Listed are 10 point defects in crystals that contain aluminium together with their maximum atomic spin moment, maximum gap near the Fermi level and substitution energy. The numbers come from calculations with PBEsol, run in VASP 6.6.1.

```
crystal     crystal structure                      defect  max. spin moment of an atom (μB)  max. gap near the Fermi level (eV)  substitution energy (eV)
ScAlIn2O6                  R3  Pb-doped, cell of 40 atoms                             0.214                                 1.4                       7.4
Al3GaO6                    R3  Hg-doped, cell of 40 atoms                             0.177                                 3.4                       6.6
TaAlO4                   C2/m   P-doped, cell of 36 atoms                             0.336                                 1.3                       8.5
Al2CdS4                   I-4  Ge-doped, cell of 35 atoms                             0.181                                 1.8                       2.9
LaAlO3                 I4/mcm  Hg-doped, cell of 40 atoms                             0.232                                 3.1                      10.8
Sc2Al3InN6               P31m  Ge-doped, cell of 36 atoms                             0.269                                 1.1                       4.7
GaAlN2                    R3m  Cd-doped, cell of 28 atoms                             0.225                                 2.2                       5.6
AlGaO3                    R-3  Co-doped, cell of 40 atoms                             2.922                                 1.5                       3.5
KAlSiO4                  P6_3  In-doped, cell of 42 atoms                             0.120                                 4.0                       7.9
V2AlAuO7                   C2  Mo-doped, cell of 33 atoms                             0.232                                 1.5                       2.1
```

The largest maximum atomic spin moment in the table belongs to Co-doped AlGaO3, at 2.922 μB. At the other end, In-doped KAlSiO4 has the smallest maximum atomic spin moment, at 0.120 μB. By and large, the maximum gap near the Fermi level and the maximum atomic spin moment move in opposite directions here: where the maximum gap near the Fermi level is larger, the maximum atomic spin moment is usually smaller.

Compare Hg-doped LaAlO3 with Pb-doped ScAlIn2O6. The maximum gap near the Fermi level is 3.1 eV for Hg-doped LaAlO3 and 1.4 eV for Pb-doped ScAlIn2O6, so Hg-doped LaAlO3 has the larger maximum gap near the Fermi level. Even so, its maximum atomic spin moment is larger: 0.232 μB against 0.214 μB. Among these crystals, 3 contain gallium. Their mean maximum atomic spin moment is 1.108 μB, while the rest have a mean maximum atomic spin moment of 0.226 μB. For the defect energies, the defects are neutral and the reference for exchanged atoms is the pure elements.